**Calculated values of mean nearest-neighbour distance and density across crystals that contain platinum**

For 13 crystals that contain platinum, we calculated the mean nearest-neighbour distance and density with r2SCAN, using VASP, and the results are collected in the table below. No calculation is needed for the mean atomic mass, which follows from the formula of each crystal.

```json
[
  {"crystal": "Co3PtSi2Ge2", "structure": "Pm", "mean nearest-neighbour distance (Å)": 2.320, "density (g/cm³)": 9.127, "mean atomic mass (u)": 71.66},
  {"crystal": "NiPd2PtSi4", "structure": "Pm", "mean nearest-neighbour distance (Å)": 2.373, "density (g/cm³)": 8.482, "mean atomic mass (u)": 72.37},
  {"crystal": "TiPtSi2", "structure": "Pmmm", "mean nearest-neighbour distance (Å)": 2.590, "density (g/cm³)": 8.784, "mean atomic mass (u)": 74.78},
  {"crystal": "NiPtSi2", "structure": "P4mm", "mean nearest-neighbour distance (Å)": 2.344, "density (g/cm³)": 9.847, "mean atomic mass (u)": 77.49},
  {"crystal": "Co2NiPt5Si8", "structure": "Cm", "mean nearest-neighbour distance (Å)": 2.319, "density (g/cm³)": 10.403, "mean atomic mass (u)": 86.04},
  {"crystal": "CoPtSiGe", "structure": "Pmn2_1", "mean nearest-neighbour distance (Å)": 2.347, "density (g/cm³)": 10.511, "mean atomic mass (u)": 88.68},
  {"crystal": "TiFeNiPt", "structure": "P4mm", "mean nearest-neighbour distance (Å)": 2.496, "density (g/cm³)": 10.916, "mean atomic mass (u)": 89.37},
  {"crystal": "Cu3Pt", "structure": "Cu3Au type", "mean nearest-neighbour distance (Å)": 2.608, "density (g/cm³)": 12.770, "mean atomic mass (u)": 96.43},
  {"crystal": "Pt6Si2Pb", "structure": "P-6", "mean nearest-neighbour distance (Å)": 2.516, "density (g/cm³)": 16.527, "mean atomic mass (u)": 159.32},
  {"crystal": "Pt3Ge", "structure": "Cu3Au type", "mean nearest-neighbour distance (Å)": 2.783, "density (g/cm³)": 17.910, "mean atomic mass (u)": 164.47},
  {"crystal": "Hf3Pt", "structure": "Pm-3n", "mean nearest-neighbour distance (Å)": 2.764, "density (g/cm³)": 15.676, "mean atomic mass (u)": 182.64},
  {"crystal": "AuPt7", "structure": "Fm-3m", "mean nearest-neighbour distance (Å)": 2.803, "density (g/cm³)": 20.829, "mean atomic mass (u)": 195.32},
  {"crystal": "Au3Pt2", "structure": "R-3m", "mean nearest-neighbour distance (Å)": 2.843, "density (g/cm³)": 19.676, "mean atomic mass (u)": 196.21}
]
```

As a rule, though not without exceptions, a higher density goes along with a higher mean atomic mass in this set. An exception is Co3PtSi2Ge2: its density is higher than that of NiPd2PtSi4 (9.127 g/cm³ against 8.482 g/cm³), yet its mean atomic mass is lower (71.66 u against 72.37 u). The atoms of NiPd2PtSi4 take up more space than those of Co3PtSi2Ge2, at 14.2 Å³ compared with 13.0 Å³, and this outweighs their greater mass, making NiPd2PtSi4 the less dense crystal.